We calculated the surface energy and work function of 21 films with (11-20) faces with r2SCAN in VASP and list the results below.

```
crystal,crystal structure,film,surface energy (J/m²),work function (eV)
Ni2MoSi3(11-20),R3m,5.6 Å,1.96,4.541
IrRu(11-20),R-3m,8.1 Å,3.17,4.527
NiRu(11-20),R-3m,7.8 Å,2.75,4.524
In2TeSe(11-20),R-3m,4.2 Å,0.27,4.895
Ti2Pt2SiGe(11-20),R3m,6.2 Å,2.20,4.271
InNiAg(11-20),P3m1,8.9 Å,0.91,4.439
WN2(11-20),P-6m2,4.3 Å,3.71,3.731
Al3NiCu(11-20),P-3m1,6.1 Å,1.55,4.788
ZrNbC2(11-20),R-3m,8.0 Å,3.24,3.416
ScGa3C3(11-20),P-6m2,3.4 Å,0.57,3.869
MoGeO2(11-20),R-3m,4.2 Å,1.25,3.805
NiSb(11-20),NiAs type,7.8 Å,1.03,4.810
Pd2Te3(11-20),R-3,10.6 Å,0.38,5.035
NiS(11-20),NiAs type,6.8 Å,0.28,5.056
LaAlSi2(11-20),P-3m1,4.2 Å,1.02,3.801
CdSn2As2(11-20),R-3m,8.1 Å,0.52,4.637
Ta2AlC(11-20),P6_3/mmc,7.7 Å,2.96,3.793
Ti6NO2(11-20),P-31m,10.2 Å,2.74,3.525
PdSe(11-20),NiAs type,5.7 Å,0.56,5.035
Ag2O(11-20),CdI2 type,6.2 Å,1.05,4.964
Ag2F(11-20),CdI2 type,4.4 Å,0.84,4.268
```

No crystal in the table exceeds NiS(11-20) in work function, at 5.056 eV, and none falls below ZrNbC2(11-20), at 3.416 eV. Ordered by work function, the crystals fall roughly into the reverse order of surface energy. One departure from this trend concerns IrRu(11-20) and LaAlSi2(11-20). Although the work function of IrRu(11-20) is larger (4.527 eV versus 3.801 eV), its surface energy is higher (3.17 J/m² versus 1.02 J/m²). With a work function of 3.801 eV, LaAlSi2(11-20) nearly matches Ta2AlC(11-20) at 3.793 eV, yet the surface energy differs markedly, 1.02 J/m² against 2.96 J/m².